**Crystals with the bcc structure: volume per atom and density**

The values of volume per atom and density in the table come from revPBE+D3(BJ) calculations in VASP on 10 crystals with the bcc structure.

| crystal | volume per atom (Å³) | density (g/cm³) |
|---|---|---|
| Zn | 14.1 | 7.73 |
| Hf | 21.4 | 13.88 |
| Pd | 14.5 | 12.17 |
| Sb | 25.4 | 7.96 |
| Ag | 16.6 | 10.76 |
| Fe | 11.0 | 8.46 |
| Rb | 89.4 | 1.59 |
| Al | 15.7 | 2.86 |
| Ta | 17.5 | 17.13 |
| Ni | 10.5 | 9.31 |

Of all entries, Rb has the largest volume per atom, at 89.4 Å³, and Ni has the smallest, at 10.5 Å³. The volume per atom does not follow the density in any clear way here. Dividing the mean atomic mass (in u) by the volume per atom (in Å³) and multiplying by 1.6605 yields the density in g/cm³.